**The density and minimum optical phonon frequency of crystals that contain selenium**

The following table contains the density and minimum optical phonon frequency of 9 crystals that contain selenium. None of the values are measured. They were obtained from calculations with PET-OMAD-S in UPET. While the other quantities were calculated, the mean atomic mass is obtained simply from the formula.

```
crystal     structure  mean atomic mass (u)  density (g/cm³)  min. optical phonon at Γ (cm⁻¹)
CdCu2SiSe4        I-4                 72.93             5.50                            51.48
YVSe4        I4_1/amd                 75.96             4.69                           −26.68
WSiSe5           I4mm                 86.68             3.62                           −42.59
InGeBiSe4       I-4m2                101.76             6.72                           −97.67
TaNbSe3        P2_1/m                102.15             8.67                            76.19
GaIn3Te3Se         Cm                109.49             6.79                            53.34
ZnHgTeSe         Pmm2                118.14             6.95                            29.66
Pb6Se5S            Cm                139.18             6.74                            16.36
Pb6Te3Se2S       C2/m                151.33             8.27                            32.81
```

Among the crystals in the table, TaNbSe3 has the highest minimum optical phonon frequency, at 76.19 cm⁻¹, and InGeBiSe4 the lowest, at −97.67 cm⁻¹. As a rule, though not without exceptions, the crystals whose minimum optical phonon frequency is higher are also those whose density is higher. Not every pair follows this rule. With 51.48 cm⁻¹ against 29.66 cm⁻¹, CdCu2SiSe4 has a higher minimum optical phonon frequency than ZnHgTeSe, but its density is lower: 5.50 g/cm³ compared with 6.95 g/cm³.

In the table of phonon frequencies, a negative value stands for an imaginary frequency. An imaginary frequency means that the structure is not stable in this form.